This table covers 10 crystals that contain selenium. The columns give elastic constant C33 and elastic constant C11, calculated with SevenNet-0 using SevenNet.

\begin{tabular}{lrr}
\hline
crystal & C33 (GPa) & C11 (GPa) \\
\hline
Ni3SeO6 (R3) & 228.0 & 264.5 \\
Al2SeO2 (I4/mmm) & 221.3 & 221.2 \\
Sc2SeO2 (I4/mmm) & 163.0 & 193.8 \\
Sc2SeSO (P6\_3mc) & 146.5 & 147.7 \\
Zn2SeS (P3m1) & 111.2 & 98.4 \\
Sb2SeO2 (I4/mmm) & 107.0 & 134.8 \\
NaH6SeO6F (R3) & 60.6 & 56.8 \\
Na2TaNbSe6 (R3) & 50.2 & 54.6 \\
LiGaSe2 (R3m) & 45.1 & 54.7 \\
Na2Li2SeS (R3m) & 40.4 & 37.2 \\
\hline
\end{tabular}

Ni3SeO6 has the highest elastic constant C33 in the table, at 228.0 GPa. Na2Li2SeS has the lowest, at 40.4 GPa. Where the elastic constant C11 is higher, the elastic constant C33 is usually higher too. The tendency does not hold for Sb2SeO2 and Zn2SeS. Sb2SeO2 has a higher elastic constant C11 (134.8 GPa vs. 98.4 GPa). Its elastic constant C33 is nonetheless lower (107.0 GPa vs. 111.2 GPa).